## The mean nearest-neighbour distances of crystals that contain silicon

For 11 crystals that contain silicon, the mean nearest-neighbour distances were calculated with MACE-MPA-0 using MACE, and the results are collected in the following table. The mean atomic mass listed in the table is obtained from the formula, not from the calculations.

| crystal | structure | mean atomic mass (u) | mean nearest-neighbour distance (Å) |
|---|---|---|---|
| ZrSi2N4 | Pm | 29 | 1.803 |
| NbSi7C8 | P3m1 | 24 | 1.914 |
| Si2Sb2O | I4/mmm | 63 | 2.064 |
| ZrSi4Ge2C3 | P3m1 | 38 | 2.121 |
| Ni3Pd3Si2Ge | P-6 | 69 | 2.391 |
| Mn12Si3Ge | Pm-3m | 51 | 2.421 |
| PdRuSi2 | P2_1/m | 66 | 2.439 |
| Fe3Ir6Si2Ge | P-3m1 | 121 | 2.503 |
| PtSi | rock salt | 112 | 2.522 |
| ZrTi3Si4 | Pmmm | 43 | 2.620 |
| TaSi | CsCl type | 105 | 2.751 |

On the whole, the mean atomic mass follows the mean nearest-neighbour distance, with crystals of larger mean nearest-neighbour distance mostly showing a higher mean atomic mass. The trend does not hold for every pair. For ZrTi3Si4 the mean nearest-neighbour distance is 2.620 Å, larger than the 2.391 Å of Ni3Pd3Si2Ge, but the mean atomic mass of ZrTi3Si4 is 43 u, which is lower than the 69 u found for Ni3Pd3Si2Ge. Of the crystals listed, TaSi has the largest mean nearest-neighbour distance (2.751 Å), while the smallest mean nearest-neighbour distance belongs to ZrSi2N4 (1.803 Å).